Listed here are 18 crystals of space group P3m1 together with their density and volume per atom, as calculated in LAMMPS at the Stillinger-Weber level.

```
crystal	density (g/cm³)	volume per atom (Å³)
Zn7CdS8	4.213	20.362
Zn5CdS6	4.250	20.564
Zn3CdSeS3	4.605	21.801
Zn3Se2S	4.890	21.854
Zn2CdSeS2	4.824	22.160
Zn3CdSe2S2	4.897	22.492
Zn6TeSe3S2	4.940	22.994
Zn3TeSeS	5.056	23.799
Cd8SeS7	4.958	25.177
Zn4Hg2TeSe5	6.510	25.193
Cd4HgSe5	6.248	27.775
Cd3HgSe4	6.375	27.797
ZnCdHg2Te2S2	6.703	27.817
Zn2HgTe2Se	6.603	27.895
Cd3HgTe2S2	6.121	29.068
Cd6Te2Se3S	5.690	29.151
CdHgTeSe	7.032	30.671
ZnCdHgTe3	6.614	31.853
```

On the whole, the density tends to be higher where the volume per atom is larger. Cd6Te2Se3S does not follow this pattern: its volume per atom is larger than that of Zn4Hg2TeSe5 (29.151 Å³ against 25.193 Å³), yet its density is lower (5.690 g/cm³ against 6.510 g/cm³). To obtain the density, divide the mean atomic mass by the volume per atom. If these are in u and Å³, multiply by 1.6605 to express it in g/cm³. Splitting the table, the 8 crystals that contain mercury give a mean volume per atom of 28.509 Å³, while the others give 23.035 Å³. The volume per atom ranges from 20.362 Å³ for Zn7CdS8 to 31.853 Å³ for ZnCdHgTe3. Cd8SeS7 and Zn4Hg2TeSe5 are well matched in volume per atom (25.177 Å³, 25.193 Å³) yet far apart in density (4.958 g/cm³, 6.510 g/cm³).